### Results: mean nearest-neighbour distance, maximum zone-centre phonon frequency without LO shift and lattice parameter c of crystals of space group I-42m that contain tellurium

Calculated values of mean nearest-neighbour distance, maximum zone-centre phonon frequency without LO shift and lattice parameter c are given for 8 crystals of space group I-42m that contain tellurium. All calculations were carried out in MACE at the MACE-MPA-0+D3(BJ) level.

```
crystal     mean nearest-neighbour distance (Å)  max. phonon at Γ, no LO shift (cm⁻¹)    c (Å)
AlCd2AuTe4                               2.6975                                283.30  12.4665
AlCd2CuTe4                               2.6630                                283.90  12.5670
AlCd2AgTe4                               2.7005                                287.42  12.3541
Au2HgSiTe4                               2.6316                                295.28  12.0464
Ag2HgSiTe4                               2.6334                                318.22  12.2950
CdAg2SiTe4                               2.6335                                326.16  12.3396
LiAlCd2Te4                               2.6883                                335.49  12.2307
Li2HgSiTe4                               2.6033                                364.31  12.1329
```

Of the crystals listed, AlCd2CuTe4 has the largest lattice parameter c, 12.5670 Å, and Au2HgSiTe4 has the smallest lattice parameter c, 12.0464 Å. An inverse relation between lattice parameter c and maximum zone-centre phonon frequency without LO shift is observed: a larger lattice parameter c mostly goes with a lower maximum zone-centre phonon frequency without LO shift.

Compare CdAg2SiTe4 and Au2HgSiTe4: the lattice parameter c is larger for CdAg2SiTe4 (12.3396 Å against 12.0464 Å), whereas the maximum zone-centre phonon frequency without LO shift of CdAg2SiTe4 is higher (326.16 cm⁻¹ against 295.28 cm⁻¹). This does not follow the tendency. No steady trend of the lattice parameter c is observed on going down the group in AlCd2CuTe4 12.5670 Å, AlCd2AgTe4 12.3541 Å, AlCd2AuTe4 12.4665 Å.